## Computed formation energy, Fermi velocity and lattice parameter a for crystals with the Heusler structure that contain mercury

So we have 13 crystals with the Heusler structure that contain mercury. For each, the table shows the formation energy, Fermi velocity and lattice parameter a, calculated with PBE. The code was VASP 6.6.1.

| crystal | formation energy (eV/atom) | mean Fermi velocity (×10⁵ m/s) | a (Å) |
|---|---|---|---|
| Eu2HgBi | -0.729 | 3.12 | 7.934 |
| Eu2InHg | -0.532 | 2.17 | 7.843 |
| LaMgHg2 | -0.501 | 7.15 | 7.445 |
| Eu2CdHg | -0.472 | 2.41 | 7.811 |
| TiHgPt2 | -0.405 | 4.51 | 6.481 |
| Eu2AlHg | -0.397 | 2.05 | 7.687 |
| ScAuHg2 | -0.319 | 7.05 | 6.887 |
| LiMg2Hg | -0.268 | 11.20 | 6.783 |
| Li2MgHg | -0.267 | 9.87 | 6.603 |
| TiCo2Hg | 0.001 | 2.78 | 6.067 |
| Mn2CdHg | 0.272 | 4.11 | 6.586 |
| CuHg2Sn | 0.290 | 11.30 | 7.098 |
| CdFe2Hg | 0.553 | 1.56 | 6.443 |

The lattice parameter a runs from 6.067 Å for TiCo2Hg up to 7.934 Å for Eu2HgBi. Now compare the lattice parameter a with the formation energy. A larger lattice parameter a mostly comes with a lower formation energy. The trend isn't perfect. Compare CuHg2Sn with TiHgPt2. Lattice parameter a: 7.098 Å and 6.481 Å. Formation energy: 0.290 eV/atom and -0.405 eV/atom. So CuHg2Sn has the larger lattice parameter a, but its formation energy is higher.